For 13 crystals of three elements I calculated the Debye temperature, longitudinal speed of sound and band gap with r2SCAN in VASP 6.6.1. The results are in the table that follows.

```
crystal      structure  elastic Debye temperature (K)  longitudinal speed of sound (km/s)  band gap (eV)
Cd2HgTe3         I-4m2                         151.79                                 3.1           0.53
SnPb3Te4         Pm-3m                         191.71                                 3.2           0.29
AgInTe2         P4/mmm                         202.49                                 3.5           0.00
GdNiBi    half-Heusler                         259.60                                 3.8           0.18
SnPb2S3          P-3m1                         247.10                                 3.9           0.27
YBiO3             P3m1                         317.19                                 4.8           2.95
AlInAs2          I-42d                         312.17                                 4.9           1.30
AlNO4              I-4                         506.74                                 6.1           6.67
Ta2WB6            R-3m                         612.10                                 6.7           0.00
Al3InP4          P-43m                         464.24                                 6.9           2.06
VCo2Si2         I4/mmm                         543.51                                 7.2           0.00
Ga3BN4           P-43m                         773.29                                 8.6           2.92
Sc2AlN3         I4/mmm                         955.59                                10.3           0.67
```

I find the highest longitudinal speed of sound for Sc2AlN3, 10.3 km/s, and the lowest longitudinal speed of sound for Cd2HgTe3, 3.1 km/s. Crystals with a higher longitudinal speed of sound tend to have a higher Debye temperature as well, though not in every case. An example against the trend: SnPb2S3 has a higher longitudinal speed of sound than GdNiBi, 3.9 km/s compared with 3.8 km/s, and still a lower Debye temperature, 247.10 K compared with 259.60 K.